**Calculated values of band gap, effective hole mass and effective electron mass for crystals that contain oxygen**

Calculations with AM05 in Quantum ESPRESSO 7.5 yield the band gap, effective hole mass and effective electron mass for 6 crystals that contain oxygen. These values make up the table. A separate relaxation with PBE supplied the crystal structures. The mean atomic mass in the table comes from the chemical formula, not from the calculations. With AM05, calculated band gaps usually fall below the measured values.

<table>
<tr><th>crystal</th><th>structure</th><th>band gap (eV)</th><th>hole mass (mₑ)</th><th>electron mass (mₑ)</th><th>mean atomic mass (u)</th></tr>
<tr><td>Sc2AlBiO6</td><td>R32</td><td>1.669</td><td>3.7</td><td>0.908</td><td>42.19</td></tr>
<tr><td>MgO</td><td>rock salt</td><td>4.369</td><td>0.8</td><td>0.331</td><td>20.15</td></tr>
<tr><td>Mg2TiGeO6</td><td>R3</td><td>3.167</td><td>1.6</td><td>1.307</td><td>26.51</td></tr>
<tr><td>ZnO</td><td>rock salt</td><td>0.648</td><td>0.8</td><td>0.164</td><td>40.69</td></tr>
<tr><td>KLaTaBiO6</td><td>P4mm</td><td>1.708</td><td>0.9</td><td>0.379</td><td>66.39</td></tr>
<tr><td>SiGeO4</td><td>P6_3</td><td>4.012</td><td>2.2</td><td>0.563</td><td>27.45</td></tr>
</table>

Where the band gap is larger, the mean atomic mass is usually lower. The tendency does not hold for KLaTaBiO6 and ZnO. Although the band gap is larger for KLaTaBiO6, at 1.708 eV compared with 0.648 eV, its mean atomic mass of 66.39 u is higher than the 40.69 u of ZnO. At 4.369 eV, the band gap of MgO is the largest in the table. At the other end stands ZnO, with 0.648 eV.